For 10 crystals of space group C222, the mean nearest-neighbour distance, shear modulus and bulk modulus were calculated with SevenNet-0, using SevenNet, and are listed in the table.

| crystal | mean nearest-neighbour distance (Å) | shear modulus (GPa) | bulk modulus (GPa) |
|---|---|---|---|
| WMo2Si6 | 2.55 | 39 | 198.44 |
| Hf2CoNi3Si4 | 2.38 | 42 | 173.33 |
| In6AsP5 | 2.58 | 28 | 55.74 |
| Li4AuPd3Pb4 | 2.81 | 5 | 41.89 |
| Hf3VSi4Ge4 | 2.65 | 50 | 140.13 |
| Ti2CO6 | 1.58 | 22 | 94.18 |
| AuPtSn8 | 2.84 | 9 | 53.66 |
| ZnCd3HgTe4Se | 2.74 | 11 | 36.92 |
| Zr2HfSiO8 | 1.94 | 49 | 185.33 |
| K4AuPd3Pb4 | 3.03 | 11 | 28.68 |

On the whole, the shear modulus and the bulk modulus rise together: a higher shear modulus mostly goes with a higher bulk modulus. Compare Hf3VSi4Ge4 with WMo2Si6: the shear modulus is 50 GPa for Hf3VSi4Ge4 and 39 GPa for WMo2Si6, so Hf3VSi4Ge4 has the higher shear modulus. Its bulk modulus, however, is lower, 140.13 GPa against 198.44 GPa. At 50 GPa, the shear modulus of Hf3VSi4Ge4 is the highest in the set. At the other end is Li4AuPd3Pb4, with 5 GPa. The 4 crystals that contain silicon have a mean shear modulus of 45 GPa, while the others have a mean of 14 GPa.